Table of work function and surface energy for films that contain tellurium

We calculated the work function and surface energy of 10 films that contain tellurium with PBEsol in CP2K. The results are collected in the table below.

```
crystal             crystal structure    film  work function (eV)  surface energy (J/m²)
Y2TeO2(100)                    I4/mmm   5.8 Å                 3.2                    1.4
CdPbTe2(11-20)                   R-3m   6.6 Å                 4.2                    0.5
Al2TeC(11-20)                     R3m  16.3 Å                 4.4                    0.2
Sn2Sb2Te5(010)                     Cm   9.3 Å                 4.4                    0.3
TlMo3Te3(0001)                 P6_3/m   4.6 Å                 4.5                    0.9
PdTe2(001)                       Pa-3  13.1 Å                 4.7                    0.4
PdTe(11-20)                 NiAs type   8.3 Å                 4.8                    0.7
NbTe2(010)                       C2/m   3.6 Å                 4.9                    0.7
GeSb2Te2Se2(10-11)               R-3m   3.5 Å                 4.9                    0.5
Ag6TeO6(11-20)                    R-3   5.1 Å                 5.1                    0.5
```

The work function is largest for Ag6TeO6(11-20), at 5.1 eV, and smallest for Y2TeO2(100), at 3.2 eV. Knowing the work function of a crystal in this table does not tell us much about its surface energy.